Computed maximum atomic spin moment and density of states near the Fermi level of crystals that contain titanium

This entry records maximum atomic spin moment and density of states near the Fermi level of 13 crystals that contain titanium. The values were calculated with PBEsol, using FLEUR MaX-R8.1. The mean atomic mass came from the formula, not from the calculations.

```
crystal     structure  max. spin moment of an atom (μB)  DOS within 0.2 eV of the Fermi level (states/eV per atom)  mean atomic mass (u)
TiVO4            Cmmm                               0.8                                                        0.5                 27.13
Ti4CrN5          Immm                               2.0                                                        0.4                 31.35
TiSi2        fluorite                               0.2                                                        1.1                 34.68
ZrTi2CrC4        C2/m                               1.2                                                        0.4                 35.87
Ti2Al5Co       P4/mmm                               0.8                                                        0.6                 36.20
TiNbAl3Co        Amm2                               0.7                                                        0.8                 46.78
TiFe3      Cu3Au type                               1.4                                                        1.4                 53.85
ScTiCu2          Pmm2                               0.3                                                        0.9                 54.98
Gd2TiN3          Immm                               6.9                                                        0.3                 67.40
TiMnRh2       Heusler                               3.7                                                        0.3                 77.16
TiAlAg6          Pmm2                               0.3                                                        0.5                 90.26
TiAg3        P6_3/mmc                               0.6                                                        1.1                 92.87
Ti2TaW          F-43m                               0.1                                                        1.8                115.13
```

In maximum atomic spin moment, the table spanned 0.1 μB (Ti2TaW) to 6.9 μB (Gd2TiN3). A tendency showed between maximum atomic spin moment and density of states near the Fermi level: as one rose, the other mostly fell. Against this tendency, TiFe3 had a larger maximum atomic spin moment than TiAlAg6 (1.4 μB and 0.3 μB) but a higher density of states near the Fermi level (1.4 states/eV per atom and 0.5 states/eV per atom).